Calculation of transverse speed of sound and Young's modulus for crystals of space group Cmmm that contain oxygen

The transverse speed of sound and Young's modulus of 7 crystals of space group Cmmm that contain oxygen were obtained from MACE-MPA-0 calculations performed with MACE 0.3.16 and are collected in the table.

| crystal | transverse speed of sound (km/s) | Young's modulus (GPa) |
|---|---|---|
| ZnGe3O4 | 2.20 | 77.1 |
| LuWO4 | 2.93 | 202.0 |
| HfGeO4 | 3.66 | 265.4 |
| MgSb2O6 | 3.85 | 212.4 |
| TaAlO4 | 3.96 | 282.0 |
| ZrSiO4 | 4.93 | 298.8 |
| Si2GeSnO8 | 5.11 | 354.5 |

- The extremes of the transverse speed of sound are given by Si2GeSnO8 with 5.11 km/s at the upper end and by ZnGe3O4 with 2.20 km/s at the lower end.
- A higher Young's modulus is, in most cases, accompanied by a higher transverse speed of sound.
- HfGeO4 goes against this: its Young's modulus is higher than that of MgSb2O6 (265.4 GPa against 212.4 GPa), yet its transverse speed of sound is lower (3.66 km/s against 3.85 km/s).